The table lists the maximum gap near the Fermi level and maximum atomic spin moment of 20 nitrogen-doped crystals that contain oxygen, as calculated with r2SCAN+rVV10 in the unnamed code. The structures used here had been relaxed beforehand with r2SCAN.

| crystal | crystal structure | defect | max. gap near the Fermi level (eV) | max. spin moment of an atom (μB) |
|---|---|---|---|---|
| AlHO2 | Pa-3 | N-doped, cell of 32 atoms | 4.0 | 0.38 |
| Na2SO4 | Fddd | N-doped, cell of 28 atoms | 3.4 | 0.46 |
| Y2TaNbO8 | C2 | N-doped, cell of 24 atoms | 2.4 | 0.58 |
| Ba3SrMo4O16 | P1 | N-doped, cell of 48 atoms | 2.4 | 0.56 |
| ZrO2 | Pca2_1 | N-doped, cell of 24 atoms | 2.2 | 0.65 |
| HfTiO4 | P2_1/m | N-doped, cell of 24 atoms | 2.2 | 0.62 |
| Lu2TaNbO8 | P2 | N-doped, cell of 24 atoms | 2.1 | 0.53 |
| Al2Ga2GeO8 | C2/m | N-doped, cell of 26 atoms | 2.1 | 0.64 |
| ZnWO4 | P2/c | N-doped, cell of 24 atoms | 1.8 | 0.56 |
| ZnCr2O4 | I4_1/amd | N-doped, cell of 28 atoms | 1.6 | 2.40 |
| Zn4SiSnO8 | F-43m | N-doped, cell of 56 atoms | 1.3 | 0.39 |
| BaTiO3 | R3m | N-doped, cell of 35 atoms | 1.2 | 0.62 |
| Nb2Cu3O8 | P-1 | N-doped, cell of 26 atoms | 1.2 | 0.68 |
| In2O3 | Pbcn | N-doped, cell of 40 atoms | 1.2 | 0.67 |
| Li2MnO3 | C2/m | N-doped, cell of 36 atoms | 1.1 | 2.48 |
| Ni2SiO4 | spinel | N-doped, cell of 28 atoms | 1.1 | 1.68 |
| MgV2O6 | Amm2 | N-doped, cell of 36 atoms | 0.8 | 0.52 |
| CuPb2TeO6 | I4/m | N-doped, cell of 50 atoms | 0.8 | 0.69 |
| MnHO2 | P2_1/c | N-doped, cell of 32 atoms | 0.6 | 3.24 |
| MnIn2O4 | spinel | N-doped, cell of 28 atoms | 0.3 | 4.07 |

The largest maximum atomic spin moment in the table is found for N-doped MnIn2O4 (4.07 μB), the smallest for N-doped AlHO2 (0.38 μB). Crystals with a larger maximum atomic spin moment tend to have a smaller maximum gap near the Fermi level. Against the trend, a larger maximum atomic spin moment is found for N-doped ZrO2 than for N-doped MgV2O6 (0.65 μB and 0.52 μB), whereas the maximum gap near the Fermi level of N-doped ZrO2 is larger: 2.2 eV, compared with 0.8 eV. A mean maximum atomic spin moment of 3.26 μB is found for the 3 crystals that contain manganese, compared with 0.74 μB for the rest.